All 11 crystals of space group Cm in the table were run through tblite with GFN1-xTB to obtain their volume per atom and bulk modulus.

```json
[
  {"crystal": "Al3GaInBP6", "volume per atom (Å³)": 20.64, "bulk modulus (GPa)": 77},
  {"crystal": "Al2Ga3InP6", "volume per atom (Å³)": 22.56, "bulk modulus (GPa)": 71},
  {"crystal": "Al5As3P2", "volume per atom (Å³)": 21.50, "bulk modulus (GPa)": 68},
  {"crystal": "Al4As3P", "volume per atom (Å³)": 21.54, "bulk modulus (GPa)": 68},
  {"crystal": "Si3Ge5Sn4", "volume per atom (Å³)": 26.12, "bulk modulus (GPa)": 68},
  {"crystal": "Al5GaAs3P3", "volume per atom (Å³)": 21.67, "bulk modulus (GPa)": 67},
  {"crystal": "Al6GaAs6P", "volume per atom (Å³)": 21.90, "bulk modulus (GPa)": 66},
  {"crystal": "Ga6SbAsP4", "volume per atom (Å³)": 23.68, "bulk modulus (GPa)": 64},
  {"crystal": "GaAlAs2", "volume per atom (Å³)": 22.80, "bulk modulus (GPa)": 61},
  {"crystal": "In6As5P", "volume per atom (Å³)": 27.82, "bulk modulus (GPa)": 55},
  {"crystal": "ZrNbMo4S12", "volume per atom (Å³)": 17.81, "bulk modulus (GPa)": 51}
]
```

At the top of the range sits In6As5P, with a volume per atom of 27.82 Å³. ZrNbMo4S12 is at the bottom with 17.81 Å³. Knowing the volume per atom of a crystal here says little about its bulk modulus.

Not all of these crystals are known to be makeable, and calculations like these cannot tell. Some are paper crystals only.